Calculations with PBEsol in GPAW gave the substitution energy, change in volume per atom and distance to the site's neighbours of 6 point defects in crystals that contain arsenic, which are listed in the table.

| crystal | crystal structure | defect | substitution energy (eV) | change in volume (%) | mean distance to neighbours (Å) |
|---|---|---|---|---|---|
| Re4As6S3 | R3m | V-doped, cell of 26 atoms | -0.06 | -0.125 | 2.540 |
| MgGa2SnAs4 | I-42m | Al-doped, cell of 32 atoms | -0.27 | -0.035 | 2.478 |
| Al2Ga2InAs5 | R3m | S-doped, cell of 30 atoms | 0.26 | 0.319 | 2.531 |
| AlGa2As3 | Imm2 | Te-doped, +0.75% biaxial strain in the (001) plane, cell of 30 atoms | 0.96 | 1.588 | 2.694 |
| GaAlAs2 | P3m1 | Sn-doped, cell of 36 atoms | 1.17 | 1.712 | 2.654 |
| In3Sb2As | P3m1 | Pb-doped, cell of 24 atoms | 0.94 | 1.756 | 2.870 |

A larger distance to the site's neighbours tended to go with a larger change in volume per atom in this table. V-doped Re4As6S3 and Al-doped MgGa2SnAs4 did not fit this. The distance to the site's neighbours of V-doped Re4As6S3 was larger (2.540 Å against 2.478 Å), but its change in volume per atom, -0.125 %, was smaller than the -0.035 % of Al-doped MgGa2SnAs4.

Each defect was neutral, and its energy was referenced to the pure elements with which atoms were exchanged.